This table covers 12 crystals of space group P3m1. Their volume per atom and transverse speed of sound come from PET-OMAD-S calculations run in UPET 0.3.1.

| crystal | volume per atom (Å³) | transverse speed of sound (km/s) |
|---|---|---|
| TiW3C2N2 | 10.12 | 3.86 |
| Ta2WMo2C5 | 10.64 | 3.87 |
| HfTaWC3 | 11.07 | 3.40 |
| Hf3VC2N2 | 11.36 | 3.00 |
| AlGaInN3 | 12.40 | 3.72 |
| HfNb3Si2C6 | 13.06 | 3.11 |
| TaWGe | 16.95 | 2.04 |
| Ga4SbAs3 | 24.11 | 2.47 |
| In3As2P | 27.28 | 2.24 |
| Al3Ga3Sb5As | 27.86 | 2.40 |
| MgPbAs2 | 28.91 | 1.65 |
| AlGaIn4Sb6 | 32.62 | 1.98 |

As the volume per atom increases, the transverse speed of sound mostly decreases. Al3Ga3Sb5As and TaWGe run against this tendency: Al3Ga3Sb5As has the larger volume per atom (27.86 Å³ against 16.95 Å³), yet its transverse speed of sound is higher, 2.40 km/s against 2.04 km/s.

Averaged over the 5 crystals that contain carbon, the transverse speed of sound is 3.45 km/s, against 2.36 km/s for the rest. The transverse speed of sound ranges from 1.65 km/s for MgPbAs2 to 3.87 km/s for Ta2WMo2C5.